**Lattice parameter a, Fermi velocity and density of states near the Fermi level for a set of crystals with the rock-salt structure**

Calculations with SIESTA at the vdW-DF-cx level furnish the lattice parameter a, Fermi velocity and density of states near the Fermi level of the 10 crystals with the rock-salt structure collected in the following table.

| crystal | a (Å) | mean Fermi velocity (×10⁵ m/s) | DOS within 0.2 eV of the Fermi level (states/eV per atom) |
|---|---|---|---|
| VN | 4.10 | 4.43 | 0.8 |
| NaSi | 5.87 | 6.33 | 0.8 |
| LaTe | 6.43 | 6.96 | 0.7 |
| VC | 4.14 | 4.78 | 0.6 |
| LaS | 5.85 | 7.33 | 0.5 |
| HfB | 4.81 | 6.90 | 0.5 |
| TiN | 4.23 | 7.29 | 0.4 |
| NbC | 4.47 | 8.08 | 0.4 |
| ZrN | 4.57 | 10.44 | 0.3 |
| HfN | 4.52 | 11.18 | 0.3 |

Taken as a whole, the table shows the density of states near the Fermi level decreasing as the Fermi velocity increases, albeit not in every case. Compare NaSi with VC. With 6.33 ×10⁵ m/s against 4.78 ×10⁵ m/s, NaSi has a higher Fermi velocity, yet its density of states near the Fermi level of 0.8 states/eV per atom is higher than the 0.6 states/eV per atom of VC. In the series TiN 7.29 ×10⁵ m/s, ZrN 10.44 ×10⁵ m/s, HfN 11.18 ×10⁵ m/s, only one element changes, moving down a group of the periodic table, and the Fermi velocity rises at each step.